The values of mean nearest-neighbour distance and effective electron mass shown here for 13 crystals of four elements come from PBEsol calculations carried out in VASP.

| crystal | structure | mean nearest-neighbour distance (Å) | electron mass (mₑ) |
|---|---|---|---|
| MgZnCd3Te5 | Cm | 2.731 | 0.09 |
| SrLiIn3P4 | P-43m | 2.562 | 0.05 |
| ZnCd3Se2S2 | Cmm2 | 2.445 | 0.09 |
| MgZn4Se4S | Imm2 | 2.425 | 0.12 |
| CsRbSnF6 | P-3m1 | 2.221 | 0.66 |
| ScAl2In3N6 | P2/m | 2.175 | 0.18 |
| Hf2ZnHgO6 | R32 | 2.029 | 0.42 |
| La2ZnNiO6 | R-3 | 2.000 | 1.78 |
| CaZrMoO6 | P312 | 1.989 | 1.97 |
| YAl2GaO6 | R3 | 1.933 | 0.38 |
| AlGaIn2O6 | Imm2 | 1.857 | 0.31 |
| Si2GeSnO8 | P321 | 1.682 | 0.58 |
| NaLiB2F8 | Amm2 | 1.533 | 0.67 |

Crystals with a larger effective electron mass mostly show a smaller mean nearest-neighbour distance, with some exceptions. Comparing CsRbSnF6 and AlGaIn2O6 shows an exception. The effective electron mass is larger for CsRbSnF6 (0.66 mₑ) than for AlGaIn2O6 (0.31 mₑ). The mean nearest-neighbour distance, however, is larger for CsRbSnF6 (2.221 Å) than for AlGaIn2O6 (1.857 Å). MgZnCd3Te5 has the largest mean nearest-neighbour distance in the table, at 2.731 Å, while NaLiB2F8 has the smallest mean nearest-neighbour distance, at 1.533 Å.